**Lattice parameter a and effective electron mass computed for crystals of space group F-43m that contain nitrogen**

For 10 crystals of space group F-43m that contain nitrogen, lattice parameter a and effective electron mass were calculated with PBEsol using VASP. The results are given below.

| crystal | a (Å) | electron mass (mₑ) |
|---|---|---|
| ZrSi5N8 | 8.02 | 0.503 |
| Si5SnN8 | 7.98 | 0.465 |
| Al6GaBN8 | 8.62 | 0.425 |
| Si5GeN8 | 7.82 | 0.411 |
| SiGe5N8 | 8.15 | 0.373 |
| HfSi4GeN8 | 8.07 | 0.312 |
| Hf5SiN8 | 8.80 | 0.268 |
| Si5PbN8 | 8.06 | 0.221 |
| HfSn5N8 | 9.04 | 0.132 |
| GeSn5N8 | 8.92 | 0.102 |

The largest effective electron mass in the table belongs to ZrSi5N8 (0.503 mₑ), the smallest to GeSn5N8 (0.102 mₑ). Lattice parameter a and effective electron mass tend to move in opposite directions in this table. The tendency does not hold for Al6GaBN8 compared with Si5PbN8. Although the lattice parameter a of Al6GaBN8 is larger (8.62 Å against 8.06 Å), its effective electron mass, 0.425 mₑ, is larger than the 0.221 mₑ of Si5PbN8. Along Si5GeN8 0.411 mₑ, Si5SnN8 0.465 mₑ, Si5PbN8 0.221 mₑ, where only one element changes within one group, the effective electron mass rises at some steps and falls at others.